# Data: Fermi velocity, mean nearest-neighbour distance and formation energy of crystals of space group P-4m2

The table lists Fermi velocity, mean nearest-neighbour distance and formation energy for 12 crystals of space group P-4m2, calculated with PBE in GPAW 26.7.0.

```
crystal  mean Fermi velocity (×10⁵ m/s)  mean nearest-neighbour distance (Å)  formation energy (eV/atom)
Cu2BrN                            4.367                                 2.11                      0.4392
MgCuS2                            2.513                                 2.34                     -0.7077
ZnCuO2                            1.892                                 1.99                     -0.8460
CdPbAs2                           4.052                                 2.69                      0.0067
GePb2C                            4.097                                 2.49                      0.9670
Cu2NCl                            3.536                                 2.07                      0.3353
TiWC2                             4.707                                 2.02                      0.0214
ZnCuS2                            3.235                                 2.30                     -0.4569
PbC3                              6.544                                 1.86                      1.5904
AlSbAs2                           5.072                                 2.58                      0.0220
Si2GeC                            4.798                                 2.09                      0.3219
SiPb3                             5.945                                 2.83                      0.3642
```

In most cases, the higher the Fermi velocity, the higher the formation energy. Compare AlSbAs2 and GePb2C: Fermi velocity 5.072 ×10⁵ m/s against 4.097 ×10⁵ m/s, formation energy 0.0220 eV/atom against 0.9670 eV/atom. Here the higher Fermi velocity comes with a formation energy that is lower. The Fermi velocity of PbC3, 6.544 ×10⁵ m/s, is the highest in the table. That of ZnCuO2, 1.892 ×10⁵ m/s, is the lowest. The 5 crystals that contain copper have a mean Fermi velocity of 3.109 ×10⁵ m/s, the others one of 5.031 ×10⁵ m/s.